For 10 crystals of space group I-4, formation energy and mean nearest-neighbour distance were computed using PET-MAD-S 1.6+D3(BJ) in UPET, and the results are collected below.

| crystal | formation energy (eV/atom) | mean nearest-neighbour distance (Å) |
|---|---|---|
| AlGaAg2Te4 | -0.366 | 2.659 |
| Al5Sb4As | -0.287 | 2.567 |
| AlGaAg2Se4 | -0.622 | 2.454 |
| Al4GaAs5 | -0.565 | 2.446 |
| AlGa4P5 | -0.558 | 2.350 |
| ZnAlBiS4 | -0.826 | 2.340 |
| GeSnS4 | -0.495 | 2.251 |
| Al5AsN4 | -1.222 | 1.953 |
| Li2LuYF8 | -4.088 | 1.929 |
| AlIn2BN4 | -0.639 | 1.779 |

A larger mean nearest-neighbour distance tends to come with a higher formation energy in this set. Compare AlGaAg2Se4 with GeSnS4. The mean nearest-neighbour distance of AlGaAg2Se4 is 2.454 Å, that of GeSnS4 2.251 Å, and yet the formation energy of AlGaAg2Se4 (-0.622 eV/atom) is lower than that of GeSnS4 (-0.495 eV/atom).